# Crystals of space group C2/m: volume per atom and minimum optical phonon frequency

The table below lists the volume per atom and minimum optical phonon frequency of 12 crystals of space group C2/m, calculated with SevenNet-l3i5 in SevenNet. The mean atomic mass is not a result of the calculations but follows directly from the formula.

```
crystal	volume per atom (Å³)	min. optical phonon at Γ (cm⁻¹)	mean atomic mass (u)
Y4PClO4	17.5	36.7	49
Ni3Bi4	21.2	56.0	145
HfWMo2N4	10.7	37.2	76
Ge4SeS3	20.9	-115.3	58
Ca2HfTeO6	13.7	-201.5	48
HfRuPb2O6	13.4	31.3	79
Ta2NbC3	11.3	62.9	82
Al4CuSnO8	10.6	24.0	30
Na8NbGaO8	15.6	-116.0	26
Ba2PbBiS6	28.0	-41.0	88
K2AuF4	18.5	-85.4	50
Li2O3	9.7	-215.6	12
```

Among these crystals, the highest minimum optical phonon frequency belongs to Ta2NbC3, at 62.9 cm⁻¹, and the lowest to Li2O3, at −215.6 cm⁻¹. Crystals with a higher minimum optical phonon frequency mostly have a higher mean atomic mass as well. For Y4PClO4 and Ba2PbBiS6, the tendency is reversed. Although Y4PClO4 has the higher minimum optical phonon frequency (36.7 cm⁻¹ against −41.0 cm⁻¹), its mean atomic mass of 49 u is lower than that of Ba2PbBiS6, 88 u. By convention, the table gives imaginary frequencies with a minus sign. Any negative entry signals that the structure is not stable in its present form. Calculations of this kind do not show whether all of these crystals can be made. Some of them exist only on paper.